**Calculated values of lattice parameter b and volume per atom across crystals of space group P2/c**

The table below lists the calculated lattice parameter b and volume per atom of 9 crystals of space group P2/c. All values were obtained with PET-MAD-S 1.6+D3(BJ) in UPET.

| crystal | b (Å) | volume per atom (Å³) |
|---|---|---|
| YTaO4 | 5.42 | 12.140 |
| AlAgW2O8 | 5.63 | 11.367 |
| ScTaO4 | 5.65 | 11.530 |
| YScAlN3 | 6.33 | 11.320 |
| ZrPtSe4 | 7.21 | 23.524 |
| ZrCl4 | 7.34 | 27.369 |
| TiBr4 | 7.60 | 29.547 |
| ZrBr4 | 7.74 | 32.065 |
| HfI4 | 8.32 | 40.051 |

There is a broad tendency for the lattice parameter b to be larger in crystals whose volume per atom is larger. Compare YTaO4 with YScAlN3. The volume per atom is larger for YTaO4 (12.140 Å³ against 11.320 Å³), but the lattice parameter b of YTaO4 is smaller (5.42 Å against 6.33 Å).

The 3 crystals that contain oxygen have a mean volume per atom of 11.679 Å³, while the others average 27.313 Å³. The values of the volume per atom span from 11.320 Å³, found for YScAlN3, to 40.051 Å³, found for HfI4.